### Crystals of space group C2/m: calculated density, density of states near the Fermi level and volume per atom

This table collects calculated density, density of states near the Fermi level and volume per atom for 9 crystals of space group C2/m, obtained with PW91 in SIESTA 5.4.2. Values of mean atomic mass follow from each formula and are not outputs of the calculations.

```json
[
  {"crystal": "AlRuSb2O6", "density (g/cm³)": 6.409, "DOS within 0.2 eV of the Fermi level (states/eV per atom)": 0.37, "mean atomic mass (u)": 46.76, "volume per atom (Å³)": 12.11},
  {"crystal": "Zr4ZnPt", "density (g/cm³)": 8.566, "DOS within 0.2 eV of the Fermi level (states/eV per atom)": 0.71, "mean atomic mass (u)": 104.23, "volume per atom (Å³)": 20.20},
  {"crystal": "Ni2Cu5", "density (g/cm³)": 8.973, "DOS within 0.2 eV of the Fermi level (states/eV per atom)": 0.58, "mean atomic mass (u)": 62.16, "volume per atom (Å³)": 11.50},
  {"crystal": "Al2PtRh", "density (g/cm³)": 9.828, "DOS within 0.2 eV of the Fermi level (states/eV per atom)": 0.58, "mean atomic mass (u)": 87.99, "volume per atom (Å³)": 14.87},
  {"crystal": "CuAu3Sn4", "density (g/cm³)": 10.189, "DOS within 0.2 eV of the Fermi level (states/eV per atom)": 0.35, "mean atomic mass (u)": 141.16, "volume per atom (Å³)": 23.00},
  {"crystal": "Ta2Cl", "density (g/cm³)": 12.062, "DOS within 0.2 eV of the Fermi level (states/eV per atom)": 0.66, "mean atomic mass (u)": 132.45, "volume per atom (Å³)": 18.23},
  {"crystal": "Ta2Br", "density (g/cm³)": 12.442, "DOS within 0.2 eV of the Fermi level (states/eV per atom)": 0.76, "mean atomic mass (u)": 147.27, "volume per atom (Å³)": 19.65},
  {"crystal": "AgIrRu2", "density (g/cm³)": 13.962, "DOS within 0.2 eV of the Fermi level (states/eV per atom)": 1.43, "mean atomic mass (u)": 125.56, "volume per atom (Å³)": 14.93},
  {"crystal": "AgPt2Ir", "density (g/cm³)": 18.148, "DOS within 0.2 eV of the Fermi level (states/eV per atom)": 1.41, "mean atomic mass (u)": 172.56, "volume per atom (Å³)": 15.79}
]
```

Where the volume per atom is larger, the mean atomic mass is usually higher too. The tendency does not hold for Zr4ZnPt and AgPt2Ir. With 20.20 Å³ against 15.79 Å³, Zr4ZnPt leads in volume per atom, while its mean atomic mass of 104.23 u is lower than the 172.56 u of AgPt2Ir. The volume per atom ranges from 11.50 Å³ for Ni2Cu5 to 23.00 Å³ for CuAu3Sn4.